Values of effective hole mass and minimum direct gap for crystals of three elements

Below are 6 crystals of three elements with their effective hole mass and minimum direct gap. The values come from calculations with r2SCAN+D3(BJ), run in VASP. The mean atomic mass is fixed by the formula. It is not an output of the calculations.

| crystal | structure | hole mass (mₑ) | minimum direct gap (eV) | mean atomic mass (u) |
|---|---|---|---|---|
| GaAlP2 | Cm | 0.375 | 2.1 | 40 |
| La2Te2S | R-3m | 1.360 | 1.5 | 113 |
| W3MoS8 | Imm2 | 0.670 | 1.7 | 75 |
| ZnGe2H6 | P2_1/c | 1.094 | 3.2 | 24 |
| WMoSe4 | P-6m2 | 0.868 | 1.4 | 99 |
| Hg2MoO4 | P2_1/c | 0.878 | 2.1 | 80 |

ZnGe2H6 has the largest minimum direct gap in the table, 3.2 eV. WMoSe4 has the smallest minimum direct gap, 1.4 eV. In general, the larger the minimum direct gap, the lower the mean atomic mass. An exception is La2Te2S. It has a larger minimum direct gap than WMoSe4 (1.5 eV and 1.4 eV), yet a higher mean atomic mass (113 u and 99 u).